The table lists elastic constant C33, elastic constant C13, elastic constant C11 and volume per atom for 7 crystals that contain indium, calculated with PBEsol in SIESTA 5.4.2.

| crystal | structure | C33 (GPa) | C13 (GPa) | C11 (GPa) | volume per atom (Å³) |
|---|---|---|---|---|---|
| AlInO3 | R32 | 275.2 | 115 | 351.66 | 10.8 |
| InB2As3 | P3m1 | 28.0 | 35 | 154.42 | 18.0 |
| In5As2N3 | I-4m2 | 100.0 | 74 | 126.82 | 20.3 |
| InRuSn4 | I4/mcm | 131.7 | 54 | 124.69 | 23.1 |
| InCuSeS | P3m1 | 109.9 | 43 | 82.44 | 23.3 |
| InP | R-3m | 141.4 | 28 | 103.27 | 26.0 |
| GaInSb2 | P3m1 | 94.9 | 24 | 78.12 | 32.1 |

- The largest value of volume per atom is found for GaInSb2, the smallest for AlInO3. The two values are 32.1 Å³ and 10.8 Å³.
- Elastic constant C11 and volume per atom tend to move in opposite directions in this table.
- Compare InP (elastic constant C11 103.27 GPa, volume per atom 26.0 Å³) with InCuSeS (elastic constant C11 82.44 GPa, volume per atom 23.3 Å³). Here the crystal with the higher elastic constant C11 has the larger volume per atom.